# Crystals of four elements: bulk modulus and Debye temperature

This section collects bulk modulus and Debye temperature for 9 crystals of four elements. The values are results of optB88-vdW calculations carried out with CP2K.

| crystal | structure | bulk modulus (GPa) | elastic Debye temperature (K) |
|---|---|---|---|
| ZrHfCN | P3m1 | 242.26 | 552.59 |
| Ba2TiSnO6 | Fm-3m | 147.20 | 539.24 |
| AlGaSbP | Pmm2 | 59.54 | 339.44 |
| ZnGeSbP | I2_12_12_1 | 54.10 | 287.77 |
| Al3GaSb3P | R3m | 53.80 | 309.86 |
| HgSiBiN | P3m1 | 50.37 | 126.53 |
| AlGa3Sb3P | R3m | 49.76 | 281.04 |
| GeSn2Te2Se | P-3m1 | 42.95 | 237.83 |
| CsRbICl | P4mm | 11.40 | 113.36 |

- Of all entries, CsRbICl shows the lowest bulk modulus, 11.40 GPa, and ZrHfCN the highest, 242.26 GPa.
- The bulk modulus and the Debye temperature tend to rise together: a higher bulk modulus usually comes with a higher Debye temperature.
- An exception is found in ZnGeSbP and Al3GaSb3P. The bulk modulus is 54.10 GPa for ZnGeSbP and 53.80 GPa for Al3GaSb3P, so ZnGeSbP has the higher bulk modulus, while its Debye temperature, 287.77 K, is lower than that of Al3GaSb3P, 309.86 K.